This table covers density and volume per atom for 9 crystals that contain gold. The numbers come from calculations. They were run in VASP with SCAN. The atomic mass column needs no calculation. The formula fixes it.

| crystal | structure | mean atomic mass (u) | density (g/cm³) | volume per atom (Å³) |
|---|---|---|---|---|
| AuPdGe2 | Pmn2_1 | 112.2 | 10.77 | 17.30 |
| CsAu3S2 | P-3m1 | 131.3 | 7.44 | 29.33 |
| AuIrGe2 | Pmn2_1 | 133.6 | 13.55 | 16.37 |
| TiAu | P4/nmm | 122.4 | 12.32 | 16.50 |
| TiAu4 | I4/m | 167.1 | 16.82 | 16.50 |
| YAuO2 | P6_3/mmc | 79.5 | 8.05 | 16.39 |
| Mn2NiAuSb2 | P-62m | 101.5 | 9.10 | 18.52 |
| AuTe2I | Pmma | 144.8 | 7.71 | 31.19 |
| La2MgAu2Sn | P3m1 | 135.8 | 8.66 | 26.04 |

A larger volume per atom mostly goes with a lower density. The link is not strict. Not every pair fits. AuPdGe2 has the larger volume per atom, 17.30 Å³ compared with 16.39 Å³ for YAuO2. Its density, 10.77 g/cm³, is higher than the 8.05 g/cm³ of YAuO2. Heavier atoms explain why AuPdGe2 is denser than YAuO2. The mean atomic mass of AuPdGe2 is 112.2 u. That of YAuO2 is 79.5 u. This holds even though AuPdGe2 has the larger volume per atom. Density is mean atomic mass over volume per atom. The top value of the volume per atom belongs to AuTe2I: 31.19 Å³. The bottom value belongs to AuIrGe2: 16.37 Å³.